**Films that contain cadmium: ionisation energy, band gap and electron affinity**

For 14 films that contain cadmium we ran LDA calculations in SIESTA 5.4.2. The table shows the resulting ionisation energy, band gap and electron affinity. Before running these calculations, we relaxed all structures with r2SCAN.

| crystal | crystal structure | film | ionisation energy (eV) | band gap (eV) | electron affinity (eV) |
|---|---|---|---|---|---|
| Cd2Pb3Se5(010) | C2/m | 12.0 Å | 4.9 | 0.890 | 3.97 |
| ZnCd4Te4Se(11-20) | R3m | 6.7 Å | 5.6 | 1.546 | 4.01 |
| CdSb(010) | Pbca | 4.1 Å | 4.6 | 0.952 | 3.66 |
| Cd5Se2S3(100) | I-4m2 | 6.3 Å | 5.9 | 1.599 | 4.32 |
| BaCd2As2(10-11) | P-3m1 | 6.9 Å | 4.3 | 0.688 | 3.58 |
| MgZn2Cd2Te5(11-20) | R3m | 8.9 Å | 5.5 | 1.788 | 3.72 |
| MgZnCd3Te5(11-20) | R3m | 9.0 Å | 5.5 | 1.703 | 3.82 |
| Zn2CdHg3Se3S3(10-10) | P31m | 12.4 Å | 5.7 | 1.129 | 4.58 |
| ZnCdTe2(11-20) | P3m1 | 8.8 Å | 5.6 | 1.831 | 3.77 |
| MgCd4Te4S(010) | Cm | 9.1 Å | 5.7 | 1.678 | 4.04 |
| CdHgSeS(11-20) | P3m1 | 4.2 Å | 6.1 | 2.033 | 4.02 |
| ZnCdSeS(010) | Pmc2_1 | 14.1 Å | 5.9 | 1.395 | 4.50 |
| Cd5HgS6(010) | Cm | 6.3 Å | 5.8 | 1.620 | 4.22 |
| Mg2Zn2CdTe5(010) | Imm2 | 6.7 Å | 5.6 | 1.930 | 3.64 |

Among these crystals, CdHgSeS(11-20) has the highest ionisation energy (6.1 eV) and BaCd2As2(10-11) the lowest (4.3 eV). On the whole, a larger electron affinity goes with a higher ionisation energy in this table. Expect some exceptions. An example that breaks the pattern: Zn2CdHg3Se3S3(10-10) (electron affinity 4.58 eV, ionisation energy 5.7 eV) and CdHgSeS(11-20) (electron affinity 4.02 eV, ionisation energy 6.1 eV). Although the electron affinity of Zn2CdHg3Se3S3(10-10) is larger, its ionisation energy is lower.